## Table of longitudinal speed of sound, Poisson's ratio, mean nearest-neighbour distance and Debye temperature for crystals of space group C2/m that contain nitrogen

Listed below are 15 crystals of space group C2/m that contain nitrogen with their longitudinal speed of sound, Poisson's ratio, mean nearest-neighbour distance and Debye temperature, all calculated with PET-OMAD-S using UPET 0.3.1.

```
crystal	longitudinal speed of sound (km/s)	Poisson's ratio	mean nearest-neighbour distance (Å)	elastic Debye temperature (K)
Hf6Al2CN	4.6	0.249	2.364	343.65
Y6GaInN8	6.4	0.301	2.347	479.80
Y3Sc4N7	8.3	0.193	2.274	726.93
Zr5Nb2N7	7.4	0.284	2.222	599.47
Sc3GaIn2N6	7.3	0.275	2.203	596.26
Hf3Ti2TaN6	6.4	0.274	2.176	537.63
Hf3Ti2NbN6	6.7	0.269	2.175	566.09
Sc3Ga2InN6	7.3	0.283	2.169	602.17
WMo5N6	7.6	0.259	2.154	674.40
Mg3ZnW4N8	6.8	0.228	2.124	621.47
ScAlInN3	7.8	0.247	2.122	675.75
Sc2Al2InN5	8.6	0.221	2.115	775.94
YScAlN3	8.4	0.202	2.105	749.74
YSc2Ga3N6	7.4	0.221	2.100	649.10
Al5GaN6	10.5	0.194	2.028	1042.61
```

Of all entries, Hf6Al2CN has the largest mean nearest-neighbour distance (2.364 Å) and Al5GaN6 the smallest mean nearest-neighbour distance (2.028 Å). In general, the mean nearest-neighbour distance is smaller where the Debye temperature is higher. The tendency does not hold for Y3Sc4N7 and Sc3Ga2InN6. Although Y3Sc4N7 has a higher Debye temperature, 726.93 K against 602.17 K, its mean nearest-neighbour distance of 2.274 Å is larger than the 2.169 Å of Sc3Ga2InN6.